Calculations with VASP at the PBE+rVV10L level yielded the band gaps reported below for 9 crystals that contain selenium. Structural relaxation preceded these calculations and was done with rVV10. Unlike the other columns, the mean atomic mass was obtained from the formula rather than from the calculations.

```
crystal         structure  mean atomic mass (u)  band gap (eV)
Ta2W2Te3Se2S3        P3m1                   114          0.000
Ta2NbWTe3Se2S3       P3m1                   106          0.000
SnSe                 Pnma                    99          0.550
PtSn3Se8            P-3m1                    99          0.000
Ge3SnTeSe3             Pm                    88          0.577
GeSnSe2            Pmc2_1                    87          0.634
GaAsP2Se6              R3                    68          0.504
Ge2SeS             Pmc2_1                    64          1.083
Mn2SeS               P4mm                    55          0.631
```

The band gap tends to decrease as the mean atomic mass increases, so that crystals whose mean atomic mass is higher mostly show a smaller band gap. This trend does not hold for every pair, however. Of Ge3SnTeSe3 and GaAsP2Se6, Ge3SnTeSe3 has the higher mean atomic mass (88 u against 68 u), yet its band gap (0.577 eV) is larger than that of GaAsP2Se6 (0.504 eV). For the 3 crystals that contain germanium, the mean band gap amounts to 0.765 eV, whereas the other crystals have a mean of 0.281 eV.